Results for bulk modulus, formation energy, shear modulus and density of crystals of four elements

Calculated values of the bulk modulus, formation energy, shear modulus and density are given below for 11 crystals of four elements. They were obtained with PET-OMat-S, using UPET.

```
crystal      structure  bulk modulus (GPa)  formation energy (eV/atom)  shear modulus (GPa)  density (g/cm³)
LuAlNiRe         F-43m              129.68                      -0.047                40.92            11.64
ZrHf2Ti5N4        Amm2              189.41                      -1.315               111.69             7.51
Mg2CrMoN4        P-3m1              231.38                      -0.827               177.70             5.65
TiNi2PtSi8        Cmmm              130.53                      -0.284                47.80             5.46
TaNbMoSi6           P2              186.53                      -0.484               132.71             6.93
Zn4Hg5Te6S3         P1               40.61                      -0.289                16.66             6.51
Co2NiCuPt2      Pmn2_1              187.82                      -0.060                82.73            13.65
ScZr5GaTe2        Amm2              101.05                      -0.621                48.48             6.95
HfTa2Mo3C6          Pm              293.08                      -0.346               143.16            11.29
Zr3HfSi3Ge          Pm              135.71                      -0.866                81.31             7.06
SiGe3Pb4C8       I-4m2              125.85                       0.947                88.75             8.12
```

Crystals with a higher shear modulus tend to have a higher bulk modulus as well. The tendency does not hold for ScZr5GaTe2 and LuAlNiRe. Here ScZr5GaTe2 has the higher shear modulus (48.48 GPa, against 40.92 GPa for LuAlNiRe), but its bulk modulus, 101.05 GPa, is lower than the 129.68 GPa found for LuAlNiRe.